# Results for films that contain sodium: band gap, electron affinity and ionisation energy

We calculate the band gap, electron affinity and ionisation energy of 10 films that contain sodium with PBEsol, using GPAW, and collect the results in the table below. We take the crystal structures as relaxed with r2SCAN and do not relax them again.

\begin{tabular}{lrrrrr}
\hline
crystal & crystal structure & film & band gap (eV) & electron affinity (eV) & ionisation energy (eV) \\
\hline
Na3Sb(0001) & P6\_3/mmc & 14.3 Å & 0.549 & 2.3 & 2.8 \\
NaTaN2(11-20) & R-3m & 7.8 Å & 0.760 & 3.0 & 3.7 \\
Na3BiO4(010) & P2/c & 13.4 Å & 0.987 & 3.7 & 4.7 \\
NaInSe2(11-20) & R-3m & 7.9 Å & 1.768 & 3.7 & 5.4 \\
NaLuSeS(110) & I4\_1md & 11.9 Å & 2.080 & 2.9 & 4.9 \\
Na2Se(110) & antifluorite & 4.8 Å & 2.163 & 2.2 & 4.4 \\
NaYS2(11-20) & R-3m & 7.9 Å & 2.361 & 2.7 & 5.0 \\
NaBiF6(001) & Fm-3m & 13.0 Å & 2.801 & 6.8 & 9.6 \\
NaNO2(100) & Imm2 & 3.5 Å & 2.853 & 2.9 & 5.7 \\
NaReO4(101) & I4\_1/a & 9.8 Å & 3.748 & 3.4 & 7.1 \\
\hline
\end{tabular}

In most cases a larger band gap comes with a higher ionisation energy. A case that does not fit is the comparison of Na2Se(110) (band gap 2.163 eV, ionisation energy 4.4 eV) with NaInSe2(11-20) (band gap 1.768 eV, ionisation energy 5.4 eV), where the larger band gap is accompanied by a lower ionisation energy. Close values of the band gap (2.801 eV for NaBiF6(001), 2.853 eV for NaNO2(100)) do not bring close values of the ionisation energy, which are 9.6 eV and 5.7 eV.